Here are 18 crystals of space group P6/mmm with their density, volume per atom and maximum zone-centre phonon frequency without LO shift. The values come from PBEsol calculations run in the unnamed code. The mean atomic mass is taken from the formula, not from any of the calculations.

```
crystal	density (g/cm³)	mean atomic mass (u)	volume per atom (Å³)	max. phonon at Γ, no LO shift (cm⁻¹)
LaIr3Pb2	15.02	188.3	20.814	196.29
CeIr5	17.86	183.5	17.061	226.25
NbAu2	16.01	162.3	16.830	176.72
LaIr3Ge2	13.68	143.5	17.409	272.27
NaHg2	10.12	141.4	23.206	132.99
LaIr3Si2	12.91	128.6	16.543	437.19
TaCu2	12.80	102.7	13.322	259.79
CaPd5	9.05	95.4	17.493	282.17
LaGa3Pd2	8.67	93.5	17.911	246.08
BaGa2	5.52	92.3	27.749	198.96
SrGa2Ag3	7.53	91.8	20.236	191.00
LaZn2	6.95	89.9	21.467	167.74
Ni3Sn2Sb	8.78	89.2	16.867	250.24
NaIn2	5.50	84.2	25.413	145.87
SrCu5	7.32	67.6	15.317	256.07
ZrCo6Si6	6.69	47.2	11.707	513.06
PdC6	4.49	25.5	9.426	1517.19
Li3N	1.33	8.7	10.830	679.66
```

BaGa2 has the largest volume per atom in the table (27.749 Å³), and PdC6 has the smallest volume per atom (9.426 Å³). Broadly, the crystals with a higher maximum zone-centre phonon frequency without LO shift are the ones with a smaller volume per atom, though there are exceptions.

A case that breaks the pattern is LaGa3Pd2. Its maximum zone-centre phonon frequency without LO shift is higher than that of NbAu2 (246.08 cm⁻¹ vs. 176.72 cm⁻¹), and still its volume per atom is larger, 17.911 Å³ against 16.830 Å³ for NbAu2. A further case is CaPd5 versus Ni3Sn2Sb: with 282.17 cm⁻¹ against 250.24 cm⁻¹, CaPd5 has a higher maximum zone-centre phonon frequency without LO shift, but with 17.493 Å³ against 16.867 Å³, its volume per atom is larger. Averaged over the 3 crystals that contain gallium, the volume per atom is 21.965 Å³, compared with 16.914 Å³ for the others.